In this round I calculated lattice parameter c, mean nearest-neighbour distance and electron–phonon coupling constant for 9 crystals of space group R3m using the unnamed code with r2SCAN, and I list the values here.

```
crystal   c (Å)  mean nearest-neighbour distance (Å)  electron–phonon coupling λ
HfTaCN   15.675                                2.228                       0.841
ZrTaCN   15.803                                2.233                       0.713
ZrVC     14.411                                2.126                       0.604
TaWC     14.753                                2.139                       0.568
V2AlC    19.742                                2.186                       0.406
Ta2GaC   20.554                                2.332                       0.373
Ti2SiN   19.391                                2.221                       0.246
Ti2AlC   20.660                                2.297                       0.158
Hf2InC   22.335                                2.481                       0.157
```

HfTaCN comes out with the largest electron–phonon coupling constant in the table, 0.841, while the smallest electron–phonon coupling constant, 0.157, belongs to Hf2InC. As far as I can see, the lattice parameter c tends to run against the electron–phonon coupling constant: where the electron–phonon coupling constant is larger, the lattice parameter c is usually smaller. The trend does not hold for HfTaCN and ZrVC. Although the electron–phonon coupling constant of HfTaCN is larger (0.841 compared with 0.604), its lattice parameter c of 15.675 Å is larger than the 14.411 Å of ZrVC. Among the crystals that contain tantalum, 4 in all, the electron–phonon coupling constant averages 0.624, against 0.314 for the others.